The table below lists the elastic constant C44 and transverse speed of sound of 10 crystals that contain nitrogen, calculated with PET-MAD-S 1.6 in UPET. The mean atomic mass in the table is not a calculated result but follows directly from the chemical formula.

```
crystal    structure  C44 (GPa)  transverse speed of sound (km/s)  mean atomic mass (u)
Y2Al5N7         R-3m     142.25                             5.388                  29.3
TaNb2VN4        P3m1     212.08                             4.801                  59.2
HfTi2CN2      I4/mmm     131.79                             4.438                  52.4
HfTaNb2N4      P-6m2     175.70                             4.001                  75.2
ZrHfMo2N4      P-6m2     140.50                             3.929                  64.7
YInN2         P4/nmm     115.41                             3.867                  57.9
Ga5BAs2N4       P3m1      63.46                             3.570                  47.1
LaScInN3        I4mm      62.57                             3.245                  56.8
ZrBN2Cl        I-4m2      17.85                             2.941                  33.1
AlIn2As2N      I-4m2      45.64                             2.614                  70.1
```

A crystal with a higher elastic constant C44 usually also has a higher transverse speed of sound, with some exceptions. The trend does not hold for TaNb2VN4 and Y2Al5N7. Although the elastic constant C44 of TaNb2VN4 is higher, at 212.08 GPa compared with 142.25 GPa, its transverse speed of sound is lower: 4.801 km/s against 5.388 km/s. Y2Al5N7 and ZrHfMo2N4 differ little in elastic constant C44 (142.25 GPa and 140.50 GPa) but markedly in transverse speed of sound (5.388 km/s and 3.929 km/s). The elastic constant C44 ranges from 17.85 GPa for ZrBN2Cl to 212.08 GPa for TaNb2VN4. The mean elastic constant C44 is 149.33 GPa among the 3 crystals that contain hafnium and 94.18 GPa among the others.